The following table covers 10 crystals that contain oxygen and gives their mean nearest-neighbour distance and density as calculated with PET-MAD-S 1.6 in UPET 0.3.1. The calculations do not produce the mean atomic mass. The formula determines it.

```
crystal                 mean nearest-neighbour distance (Å)  mean atomic mass (u)  density (g/cm³)
Mg2ZnHgO4 (P4mm)                                      2.049                  47.3            6.904
HfTi3O8 (P2/m)                                        1.974                  37.5            5.701
Ba4BiSb2AsO12 (I4/mmm)                                2.178                  63.4            7.082
HfTiGe2O8 (Immm)                                      1.918                  41.6            6.638
ZrHfSiO6 (P2)                                         1.762                  43.8            3.521
YScO3 (P3m1)                                          2.163                  36.4            4.883
HfTiO4 (I4_1/a)                                       1.895                  48.4            7.582
NbCoO4 (C2/m)                                         1.851                  36.0            5.089
HfSnPb2O6 (P4/mmm)                                    2.210                  80.8            9.700
MgSiAs2O8 (Amm2)                                      1.712                  27.5            4.102
```

HfSnPb2O6 tops the table in mean nearest-neighbour distance with 2.210 Å. MgSiAs2O8 sits at the bottom with 1.712 Å. The mean nearest-neighbour distance and the density mostly increase together across the table. The trend fails for YScO3 against HfTiO4: YScO3 leads in mean nearest-neighbour distance (2.163 Å against 1.895 Å), but its density is lower (4.883 g/cm³ against 7.582 g/cm³).